# Calculated defect formation energy, maximum shift of a host atom and outward shift of the neighbours of point defects in crystals that contain germanium

Calculated values of the defect formation energy, maximum shift of a host atom and outward shift of the neighbours are reported for 13 point defects in crystals that contain germanium. SevenNet was used throughout, with SevenNet-l3i5 as the method.

```
crystal    crystal structure                                                       defect  defect formation energy (eV)  max. shift of a host atom (Å)  mean outward shift of neighbours (Å)
HfGeSn2O8               Imm2            Hf-on-Sn antisite (site 1 of 2), cell of 36 atoms                        -5.831                          0.021                                 -0.01
Ge3Pb                  P-4m2                          Ge-on-Pb antisite, cell of 32 atoms                         0.213                          0.250                                 -0.25
Si3Ge                     C2                          Si-on-Ge antisite, cell of 24 atoms                         0.402                          0.057                                 -0.04
Ni6SiGe               P4/mmm  Ge-on-Ni antisite (next to 8 Ni and 4 Si), cell of 32 atoms                         0.566                          0.168                                  0.03
Si3GeSnC3               P3m1          C vacancy (next to 3 Si and 1 Sn), cell of 31 atoms                         1.322                          0.316                                 -0.07
MoSiGe                Pmn2_1                   Ge vacancy (8-fold site), cell of 23 atoms                         1.394                          0.241                                 -0.09
Zn2GeSnO6                 R3            Sn-on-Zn antisite (site 2 of 2), cell of 40 atoms                         1.760                          0.133                                  0.13
SiGe                      Cm                   Si vacancy (site 4 of 5), cell of 29 atoms                         1.905                          2.069                                 -0.56
ZrSi4GeN8                I-4                          Ge-on-Si antisite, cell of 28 atoms                         2.429                          0.149                                  0.10
ThGeSe                I4/mmm                                 Th vacancy, cell of 29 atoms                         3.432                          0.153                                  0.01
SiGeSn2O8               C2/m    O vacancy (next to 1 Ge, 1 Si and 1 Sn), cell of 35 atoms                         3.599                          0.784                                 -0.09
SiGeO4                  Pmmm          O vacancy (next to 1 Ge and 2 Si), cell of 35 atoms                         4.395                          0.753                                 -0.17
HfGeO4                I4_1/a                                 Ge vacancy, cell of 23 atoms                        11.076                          0.154                                  0.15
```

In most cases, the outward shift of the neighbours is smaller where the maximum shift of a host atom is larger. Contrary to this tendency, the Ge vacancy in HfGeO4 has a larger maximum shift of a host atom than the Hf-on-Sn antisite in HfGeSn2O8 (0.154 Å against 0.021 Å), while its outward shift of the neighbours is larger (0.15 Å against -0.01 Å). The maximum shift of a host atom ranges from 0.021 Å for the Hf-on-Sn antisite in HfGeSn2O8 to 2.069 Å for the Si vacancy in SiGe. Neutral defects are assumed throughout, and the pure elements serve as the reservoir with which atoms are exchanged.